In the table, 7 sheets that contain sulfur are given with their mean nearest-neighbour distance and in-plane Young's modulus, which were obtained from MACE-MPA-0 calculations in MACE.

| crystal | mean nearest-neighbour distance (Å) | in-plane Young's modulus (N/m) |
|---|---|---|
| Al6Te3Se2S | 2.519 | 49.2 |
| Al2TeS | 2.508 | 47.8 |
| ZrWS4 | 2.466 | 74.0 |
| Mo2SeS3 | 2.441 | 137.8 |
| ZrVS4 | 2.427 | 67.4 |
| WS2 | 2.420 | 85.6 |
| Al4TeSeS2 | 2.395 | 48.2 |

Among the listed crystals, the mean nearest-neighbour distance is largest for Al6Te3Se2S, at 2.519 Å, and smallest for Al4TeSeS2, at 2.395 Å. No clear relation between in-plane Young's modulus and mean nearest-neighbour distance is seen in this table.